This page gives calculated formation energy and density of states near the Fermi level for 18 crystals that contain arsenic. The calculations were done in GPAW 26.7.0 at the PBEsol level. The mean atomic mass is simply derived from the formula, so it does not depend on the calculations.

```
crystal              mean atomic mass (u)  formation energy (eV/atom)  DOS within 0.2 eV of the Fermi level (states/eV per atom)
Ba3LaAs2 (Immm)                    116.79                     -0.8544                                                        0.9
ScV3As5 (P-62m)                     63.60                      0.0303                                                        0.8
MnGaFeAs (P2_1)                     63.86                     -0.1664                                                        0.7
V2Ga3As3 (R32)                      66.98                     -0.0437                                                        0.6
CoAuSi2As2 (R3m)                    76.99                     -0.0105                                                        0.6
Cu4As2Se (P-6m2)                    69.00                      0.2554                                                        0.5
YFeAsO (P4/nmm)                     58.92                     -1.8869                                                        0.5
Zn3Pt3As2 (Pmm2)                   116.40                     -0.1631                                                        0.4
SrTiNi2As2 (R3m)                    67.12                     -0.6982                                                        0.3
AuHgPbAs2 (Cm)                     150.92                      0.0254                                                        0.3
Cd4CuAs3 (P-6m2)                    92.24                      0.1340                                                        0.3
CoAs2 (Pnnm)                        69.59                     -0.3639                                                        0.3
Hg3AsP (P-6m2)                     141.53                      0.2207                                                        0.3
TaSiAs (P4/nmm)                     94.65                     -0.5863                                                        0.2
ZnSiAs2 (P3m1)                      60.83                     -0.0539                                                        0.2
Li2Ga2HgAs (P3m1)                   71.47                     -0.2876                                                        0.2
Cs2AgAsBr6 (P4/mmm)                 92.80                     -1.1281                                                        0.1
Cd3AsP (P-6m2)                      88.63                      0.0334                                                        0.1
```

The highest formation energy in the table belongs to Cu4As2Se (0.2554 eV/atom), the lowest formation energy to YFeAsO (-1.8869 eV/atom). In this table the mean atomic mass and the formation energy do not seem to be related in any clear way. For Cd4CuAs3 and Cs2AgAsBr6 the mean atomic mass is nearly the same (92.24 u vs. 92.80 u), but the formation energy differs noticeably (0.1340 eV/atom vs. -1.1281 eV/atom).